Crystals that contain manganese: calculated net spin moment per atom and band gap on the k-point mesh

We calculated the net spin moment per atom and band gap on the k-point mesh of 7 crystals that contain manganese with r2SCAN in VASP, and the table collects the results. The geometries come from an earlier relaxation with PBE+U. A gap below 0.1 eV counts as zero. The mean atomic mass was obtained from the chemical formula rather than from the calculations.

| crystal | structure | net moment per atom (μB) | gap on the k-point mesh (eV) | mean atomic mass (u) |
|---|---|---|---|---|
| TiMnCo2O6 | R3 | 0.30 | 0.00 | 32 |
| LiMn2F7 | C2/c | 0.80 | 0.92 | 25 |
| CsVMnF6 | Imma | 0.00 | 0.94 | 39 |
| MnRh2O4 | spinel | 0.00 | 1.35 | 46 |
| MnPtF4 | I4/mcm | 0.00 | 1.84 | 54 |
| Mn2SbPO6 | Cmcm | 0.00 | 2.29 | 36 |
| BaLu2MnF10 | I4/mmm | 0.36 | 4.81 | 52 |

Of all entries, BaLu2MnF10 has the largest band gap on the k-point mesh (4.81 eV) and TiMnCo2O6 has the smallest (0.00 eV). The mean atomic mass and the band gap on the k-point mesh tend to rise together: a higher mean atomic mass usually means a larger band gap on the k-point mesh. MnRh2O4 and Mn2SbPO6 go against this tendency: MnRh2O4 has the higher mean atomic mass (46 u against 36 u), yet its band gap on the k-point mesh, 1.35 eV, is smaller than that of Mn2SbPO6, 2.29 eV.